**Crystals that contain aluminium: calculated minimum direct gaps**

For 15 crystals that contain aluminium, the minimum direct gaps given below were obtained from HSE06@PBE calculations performed in GPAW. The calculations used structures previously relaxed with PBEsol. The column for mean atomic mass is derived from the formula and does not depend on the calculations.

```json
[
  {"crystal": "AlGa5Sb6", "structure": "P3m1", "minimum direct gap (eV)": 0.72, "mean atomic mass (u)": 92},
  {"crystal": "Al2Ga2Sb3As", "structure": "Fmm2", "minimum direct gap (eV)": 1.15, "mean atomic mass (u)": 79},
  {"crystal": "AlInAs2", "structure": "F-43m", "minimum direct gap (eV)": 1.36, "mean atomic mass (u)": 73},
  {"crystal": "AlGa2BAs4", "structure": "Pm", "minimum direct gap (eV)": 0.89, "mean atomic mass (u)": 60},
  {"crystal": "LuAlGa2S6", "structure": "R3", "minimum direct gap (eV)": 2.17, "mean atomic mass (u)": 53},
  {"crystal": "AlGa7P8", "structure": "P3m1", "minimum direct gap (eV)": 2.21, "mean atomic mass (u)": 48},
  {"crystal": "AlInS3", "structure": "C2/m", "minimum direct gap (eV)": 2.06, "mean atomic mass (u)": 48},
  {"crystal": "Al4As3P", "structure": "P3m1", "minimum direct gap (eV)": 2.55, "mean atomic mass (u)": 45},
  {"crystal": "AlGa3S6", "structure": "R3", "minimum direct gap (eV)": 2.25, "mean atomic mass (u)": 43},
  {"crystal": "AlInO3", "structure": "R32", "minimum direct gap (eV)": 4.56, "mean atomic mass (u)": 38},
  {"crystal": "Al4SeS3", "structure": "Pm", "minimum direct gap (eV)": 2.65, "mean atomic mass (u)": 35},
  {"crystal": "Al2GaP2N", "structure": "I-4m2", "minimum direct gap (eV)": 1.21, "mean atomic mass (u)": 33},
  {"crystal": "AlAsN2O", "structure": "Cc", "minimum direct gap (eV)": 4.81, "mean atomic mass (u)": 29},
  {"crystal": "YAl6GaN8", "structure": "C2/m", "minimum direct gap (eV)": 4.33, "mean atomic mass (u)": 27},
  {"crystal": "Al4GaN5", "structure": "Imm2", "minimum direct gap (eV)": 4.47, "mean atomic mass (u)": 25}
]
```

Among the entries, the largest minimum direct gap belongs to AlAsN2O, at 4.81 eV, and the smallest to AlGa5Sb6, at 0.72 eV. The data show a tendency for the mean atomic mass to be lower in crystals whose minimum direct gap is larger. The tendency does not hold for AlGa7P8 relative to Al2GaP2N: with 2.21 eV against 1.21 eV, AlGa7P8 has the larger minimum direct gap, but its mean atomic mass of 48 u is higher than that of Al2GaP2N, 33 u. Averaged over the 4 crystals that contain nitrogen, the minimum direct gap is 3.71 eV. For the remaining crystals, the mean is 2.05 eV.